Listed here are the shear modulus and formation energy of 15 crystals that contain nickel, as obtained from PET-OMat-S calculations run in UPET 0.3.1.

| crystal | shear modulus (GPa) | formation energy (eV/atom) |
|---|---|---|
| TiNi4W (C2/m) | 77.16 | -0.253 |
| NbCo2Ni (Pmm2) | 83.47 | -0.036 |
| Mn4Ni7Pt5 (Cmm2) | 89.05 | -0.250 |
| Mn2NiAuAs2 (R3m) | 20.49 | -0.060 |
| MnFeNi (Fmm2) | 67.53 | 0.025 |
| Fe2NiPdPt2 (Cm) | 108.57 | -0.165 |
| Mn2NiSeS2 (P3m1) | 38.99 | -0.384 |
| FeNi3S8 (R-3) | 65.28 | -0.314 |
| GaNi2As (Pmc2_1) | 49.98 | -0.316 |
| Ni8Cu2Ag2Sn3Sb (I4/mmm) | 32.17 | -0.086 |
| HfNi2MoSi8 (P2/m) | 65.80 | -0.251 |
| Ni4Bi3AsP4 (P1) | 36.65 | -0.111 |
| CoNiCu2 (Imm2) | 66.88 | 0.106 |
| Al2NiPt (P2_1) | 77.55 | -0.845 |
| ZrNi6Si3Ge3 (P-6m2) | 69.00 | -0.418 |

The formation energy ranges from -0.845 eV/atom for Al2NiPt to 0.106 eV/atom for CoNiCu2. In this table, the shear modulus and the formation energy show no clear relation. Two crystals of nearly equal shear modulus, TiNi4W at 77.16 GPa and Al2NiPt at 77.55 GPa, have a clearly different formation energy, namely -0.253 eV/atom and -0.845 eV/atom. Averaged over the 3 crystals that contain platinum, the formation energy is -0.420 eV/atom. The remaining crystals give a mean of -0.175 eV/atom. Whether each of these crystals can be made is not something these calculations answer. Some of them exist only on paper.